## Transverse speed of sound and elastic constant C11 of crystals of three elements

The following table collects transverse speed of sound and elastic constant C11 for 11 crystals of three elements. These are calculated values, obtained with PET-OMAD-S using UPET.

| crystal | transverse speed of sound (km/s) | C11 (GPa) |
|---|---|---|
| Cs4SnTe4 (P-43m) | 1.04 | 19 |
| Bi2TeO2 (I4/mmm) | 1.92 | 151 |
| NaYSe2 (R-3m) | 2.35 | 84 |
| YGaN2 (P-4m2) | 2.37 | 241 |
| ZrZnH6 (R-3m) | 2.51 | 178 |
| CaMg10Cd (P6/mmm) | 2.70 | 52 |
| LaRh2Si2 (I4/mmm) | 3.11 | 224 |
| NaNbO3 (R3c) | 3.41 | 204 |
| Ti3AlB (Pm-3m) | 4.66 | 294 |
| ScPO4 (I4_1/amd) | 4.76 | 274 |
| LiPN2 (I-42d) | 5.81 | 258 |

Crystals with a higher elastic constant C11 tend to have a higher transverse speed of sound as well. The tendency is not without exceptions. Compare Bi2TeO2 with CaMg10Cd: the elastic constant C11 of Bi2TeO2, 151 GPa, is higher than the 52 GPa of CaMg10Cd, and yet the transverse speed of sound of Bi2TeO2, 1.92 km/s, is lower than that of CaMg10Cd, 2.70 km/s.